Calculations with PBEsol in GPAW gave the volume per atom, formation energy and density of 7 crystals that contain cobalt, which are collected in this table. The mean atomic mass in the table was not a result of the calculations but followed from the formula.

\begin{tabular}{lrrrrr}
\hline
crystal & structure & volume per atom (Å³) & mean atomic mass (u) & formation energy (eV/atom) & density (g/cm³) \\
\hline
CoAuAs & P-62m & 15.0 & 110.3 & 0.364 & 12.25 \\
Co3Ni2Ru & Pmmm & 11.0 & 65.9 & 0.091 & 9.95 \\
Mn2CoAuGe2 & P-6m2 & 13.8 & 85.2 & 0.067 & 10.26 \\
MgTiCo6C2 & P4/mmm & 10.4 & 45.0 & -0.221 & 7.21 \\
CoNi3Si8 & Cmmm & 12.9 & 38.3 & -0.503 & 4.94 \\
Co2Ni2Si3Ge & Pm & 12.0 & 49.0 & -0.543 & 6.79 \\
HfCo2Si2 & I4/mmm & 13.1 & 70.5 & -0.821 & 8.96 \\
\hline
\end{tabular}

Where the formation energy was higher, the density was usually higher too. CoNi3Si8 and HfCo2Si2 went against this. With a formation energy of -0.503 eV/atom, CoNi3Si8 exceeded HfCo2Si2, at -0.821 eV/atom, yet the density of CoNi3Si8 was 4.94 g/cm³ and thus lower than the 8.96 g/cm³ of HfCo2Si2.